**Data on lattice parameter c, density, band gap and mean nearest-neighbour distance for crystals of space group Pnc2 that contain oxygen**

We report the calculated lattice parameter c, density, band gap and mean nearest-neighbour distance of 9 crystals of space group Pnc2 that contain oxygen. All values come from r2SCAN runs in the unnamed plane-wave code.

\begin{tabular}{lrrrr}
\hline
crystal & c (Å) & density (g/cm³) & band gap (eV) & mean nearest-neighbour distance (Å) \\
\hline
HfSnO4 & 5.71 & 8.3 & 3.7 & 2.031 \\
ZrHfO4 & 5.73 & 7.5 & 5.0 & 2.040 \\
TaAlO4 & 5.47 & 7.5 & 4.1 & 1.888 \\
ScTaO4 & 5.69 & 6.9 & 4.2 & 1.949 \\
SnSiO4 & 5.45 & 6.0 & 3.4 & 1.774 \\
NbAlO4 & 5.46 & 5.0 & 3.6 & 1.882 \\
ZrTiO4 & 5.63 & 5.0 & 3.6 & 1.910 \\
TiVO4 & 5.47 & 4.5 & 0.0 & 1.866 \\
Y4S3O3 & 6.32 & 4.0 & 3.1 & 2.314 \\
\hline
\end{tabular}

In most cases, the lattice parameter c is larger where the mean nearest-neighbour distance is larger. The trend does not hold for NbAlO4 and TiVO4. Although the mean nearest-neighbour distance of NbAlO4 is larger (1.882 Å versus 1.866 Å), its lattice parameter c, 5.46 Å, is smaller than that of TiVO4, 5.47 Å. Y4S3O3 has the largest mean nearest-neighbour distance in the table at 2.314 Å, while SnSiO4 has the smallest at 1.774 Å.